Calculated formation energy, density of states near the Fermi level and volume per atom are given for 9 crystals that contain nitrogen. The calculations used LDA and were run in Quantum ESPRESSO 7.5.

```
crystal    structure  formation energy (eV/atom)  DOS within 0.2 eV of the Fermi level (states/eV per atom)  volume per atom (Å³)
Ta2NbCN2        Amm2                     -1.1595                                                        0.2                11.244
Mn6NiIrN2     P4/mmm                     -0.3450                                                        1.2                 9.777
Nb4N3         I4/mmm                     -1.3861                                                        0.4                11.460
GaIn2AsN2       P3m1                     -0.1761                                                        0.1                17.100
Al2PN          P-3m1                     -0.4913                                                        0.3                11.407
VN         rock salt                     -1.4209                                                        0.8                 8.262
W2MoN3         P-6m2                     -0.6037                                                        0.5                 9.886
Hf4NbN5       I4/mmm                     -2.0446                                                        0.3                10.981
Cu2NCl            C2                      0.1393                                                        0.4                13.505
```

Crystals with a larger volume per atom tend to have a lower density of states near the Fermi level, though not in every case. The tendency does not hold for Cu2NCl compared with Ta2NbCN2. With a larger volume per atom (13.505 Å³, against 11.244 Å³ for Ta2NbCN2), Cu2NCl has a higher density of states near the Fermi level, 0.4 states/eV per atom against 0.2 states/eV per atom. The largest volume per atom in the table belongs to GaIn2AsN2 (17.100 Å³), the smallest to VN (8.262 Å³). The volume per atom of Mn6NiIrN2 (9.777 Å³) is close to that of W2MoN3 (9.886 Å³), while their densities of states near the Fermi level differ markedly: 1.2 states/eV per atom against 0.5 states/eV per atom.